Below are 8 crystals of three elements with their bulk modulus, Young's modulus and effective electron mass. All values are calculated, with SG4 in VASP 6.6.1.

| crystal | structure | bulk modulus (GPa) | Young's modulus (GPa) | electron mass (mₑ) |
|---|---|---|---|---|
| MgBe7C4 | P-43m | 184.62 | 350 | 0.287 |
| HfCdN2 | I4_1/amd | 192.77 | 242 | 0.209 |
| MgGeN2 | I-42d | 158.28 | 200 | 0.230 |
| Ca2MgO3 | P-3m1 | 123.84 | 197 | 0.659 |
| AlIn3O4 | Amm2 | 95.21 | 63 | 0.189 |
| Ba2Cu2O3 | C2/m | 48.66 | 47 | 0.848 |
| AlAgTe2 | P-4m2 | 50.29 | 41 | 0.098 |
| ScCuSe2 | I-42d | 65.46 | 16 | 1.013 |

Where the bulk modulus is higher, the Young's modulus tends to be higher too. I note ScCuSe2 and Ba2Cu2O3 as one departure from the rule. The bulk modulus of ScCuSe2 (65.46 GPa) is higher than that of Ba2Cu2O3 (48.66 GPa), and still its Young's modulus, 16 GPa, is lower than 47 GPa. The bulk modulus of HfCdN2, 192.77 GPa, is the highest in the table, and that of Ba2Cu2O3, 48.66 GPa, is the lowest.